# Computed minimum optical phonon frequency, mean nearest-neighbour distance and maximum zone-centre phonon frequency without LO shift of crystals that contain antimony

The calculations covered 14 crystals that contain antimony. They were done in VASP with PBE. The table records the minimum optical phonon frequency, mean nearest-neighbour distance and maximum zone-centre phonon frequency without LO shift for each.

| crystal | structure | min. optical phonon at Γ (cm⁻¹) | mean nearest-neighbour distance (Å) | max. phonon at Γ, no LO shift (cm⁻¹) |
|---|---|---|---|---|
| ZnSb2 | Pa-3 | 31.5 | 2.7929 | 161.8 |
| Li3SbO4 | P-43m | −189.2 | 2.0281 | 739.8 |
| K3Au3Sb2 | R-3m | 27.7 | 3.0690 | 179.7 |
| Al2In3SbAs4 | R3m | 28.4 | 2.6022 | 337.9 |
| In4SbAsP2 | P-42m | 48.7 | 2.6516 | 277.6 |
| GaIn2SbP2 | P3m1 | 35.0 | 2.5813 | 309.8 |
| GaInSb2 | Pmc2_1 | 32.4 | 2.7368 | 199.8 |
| LuScBiSb | R3m | 91.5 | 2.9981 | 206.5 |
| YPtSb | half-Heusler | 122.3 | 2.8648 | 175.0 |
| In3SbAs2 | P3m1 | 36.1 | 2.7077 | 199.6 |
| Sb3As | R-3m | 44.8 | 2.7547 | 176.6 |
| Ca2Hg2SbAs | P4mm | 27.2 | 2.8510 | 200.1 |
| Li2TaSbO6 | P4/m | −183.9 | 2.0633 | 838.2 |
| AuSb2 | Pa-3 | 39.5 | 2.8132 | 152.0 |

- The largest mean nearest-neighbour distance belonged to K3Au3Sb2. It came to 3.0690 Å. The smallest belonged to Li3SbO4, at 2.0281 Å.
- We saw a tendency in the table. Where the maximum zone-centre phonon frequency without LO shift was higher, the mean nearest-neighbour distance was mostly smaller.
- Compare LuScBiSb with Sb3As. The maximum zone-centre phonon frequency without LO shift of LuScBiSb was 206.5 cm⁻¹, that of Sb3As was 176.6 cm⁻¹. The mean nearest-neighbour distance came to 2.9981 Å and 2.7547 Å. So the mean nearest-neighbour distance of LuScBiSb was larger, against the tendency.

A negative phonon frequency in the table was not a real negative value. It stood for an imaginary frequency. Imaginary frequencies indicated that the structure was unstable in this form.